# Table of density, transverse speed of sound, shear modulus and formation energy for crystals that contain bromine

All 12 crystals that contain bromine in the table were run through UPET with PET-MAD-S 1.6 to obtain their density, transverse speed of sound, shear modulus and formation energy.

```
crystal              density (g/cm³)  transverse speed of sound (km/s)  shear modulus (GPa)  formation energy (eV/atom)
Ag2BrF (R-3m)                   6.97                              1.25                10.91                     -0.8483
CuBr (zinc blende)              5.29                              1.45                11.07                     -0.4233
BaMgBr2F2 (Cm)                  4.22                              1.97                16.44                     -3.1046
Li4BrN (R-3m)                   2.45                              3.46                29.30                     -0.9373
Zn2CdBr4F2 (I4/mmm)             4.52                              1.86                15.61                     -1.4560
CsNaGeBr6 (F-43m)               3.66                              1.32                 6.39                     -1.2141
Cs4Au4I3Br9 (Amm2)              5.49                              0.98                 5.31                     -1.1198
Li4AgBr5 (R-3m)                 4.18                              2.04                17.45                     -1.5803
Cs4Pb4I9Br3 (Pm)                5.14                              1.09                 6.15                     -1.4216
Cs4Au4I7Br5 (Cmm2)              5.58                              1.09                 6.59                     -1.0617
CsSnI2Br (P4/mmm)               4.31                              1.41                 8.55                     -1.2940
CsBr (rock salt)                3.61                              1.23                 5.46                     -2.1282
```

The highest shear modulus in the table belongs to Li4BrN (29.30 GPa), the lowest shear modulus to Cs4Au4I3Br9 (5.31 GPa). Set side by side, shear modulus and transverse speed of sound mostly move in the same direction, a higher shear modulus going with a higher transverse speed of sound. An exception is Cs4Au4I7Br5 against CsBr. Its shear modulus is higher (6.59 GPa against 5.46 GPa), yet its transverse speed of sound is lower (1.09 km/s against 1.23 km/s).